This table holds the calculated longitudinal speed of sound and bulk modulus of 16 crystals of space group P-6m2. The calculations were done in UPET 0.3.1 at the PET-MAD-S 1.6 level. The mean atomic mass in the table is not a calculated result. It follows directly from the formula.

\begin{tabular}{lrrr}
\hline
crystal & longitudinal speed of sound (km/s) & mean atomic mass (u) & bulk modulus (GPa) \\
\hline
HfRuWC & 5.203 & 118.85 & 245.75 \\
Ta2VN3 & 7.016 & 75.81 & 298.34 \\
CuAg2Sn & 3.391 & 99.50 & 83.66 \\
Tl3Br2Cl & 2.126 & 134.73 & 18.83 \\
KSr2AsI2 & 3.099 & 90.51 & 22.77 \\
Li2Ag3Au3 & 3.107 & 116.05 & 84.63 \\
BaAlPb & 3.353 & 123.84 & 35.98 \\
NbVCN & 7.503 & 42.47 & 235.00 \\
Ti4AlInN2 & 7.140 & 45.16 & 137.87 \\
WMoB4 & 7.301 & 53.84 & 262.36 \\
SiGe & 6.040 & 50.36 & 76.68 \\
Ba2Ag2BiAs & 3.289 & 129.05 & 41.18 \\
Mg6AlSn & 5.019 & 36.44 & 44.23 \\
Rh9Mo & 5.653 & 102.21 & 245.72 \\
ZrHfMo2N4 & 6.581 & 64.71 & 222.40 \\
Sc5GaN6 & 7.901 & 31.55 & 158.87 \\
\hline
\end{tabular}

On the whole, a higher longitudinal speed of sound tends to come with a higher bulk modulus. An exception: Ti4AlInN2 has a longitudinal speed of sound of 7.140 km/s and HfRuWC one of 5.203 km/s, so the longitudinal speed of sound of Ti4AlInN2 is higher. Even so, the bulk modulus of Ti4AlInN2 (137.87 GPa) is lower than that of HfRuWC (245.75 GPa). The bulk modulus is highest for Ta2VN3 (298.34 GPa) and lowest for Tl3Br2Cl (18.83 GPa).